## Reading a table of ionisation energy, effective electron mass and effective hole mass for single layers

Each row of the table is one of 10 single layers, and the columns give the ionisation energy, effective electron mass and effective hole mass. These values were obtained by calculation with LDA in GPAW. The structures used here were relaxed beforehand with PBE+D3(BJ), another method.

```
crystal      ionisation energy (eV)  electron mass (mₑ)  hole mass (mₑ)
HfS3                            6.1                 0.4           0.448
WS2                             5.9                 0.3           0.419
TiSn2S6                         6.5                 0.7           0.288
SiS2                            6.6                 0.5           1.362
BiSb5Te6Se3                     5.1                 0.1           0.222
Zr2Hf2Se3S5                     6.0                 0.3           0.171
WMo2S6                          6.1                 0.4           0.538
CdMoTeO6                        8.4                 1.2           2.283
Si3As2O9                        6.8                 8.7           7.069
WMo2Se2S4                       5.9                 0.5           0.553
```

As a rough rule, crystals with a higher ionisation energy also tend to have a larger effective electron mass. Not every pair follows this rule. HfS3 has a higher ionisation energy than WMo2Se2S4 (6.1 eV against 5.9 eV), yet its effective electron mass is smaller: 0.4 mₑ against 0.5 mₑ. A mean ionisation energy of 5.7 eV for the 3 crystals that contain selenium stands against 6.6 eV for all the others. Scanning the ionisation energy column, you will find the largest value for CdMoTeO6, at 8.4 eV, and the smallest for BiSb5Te6Se3, at 5.1 eV.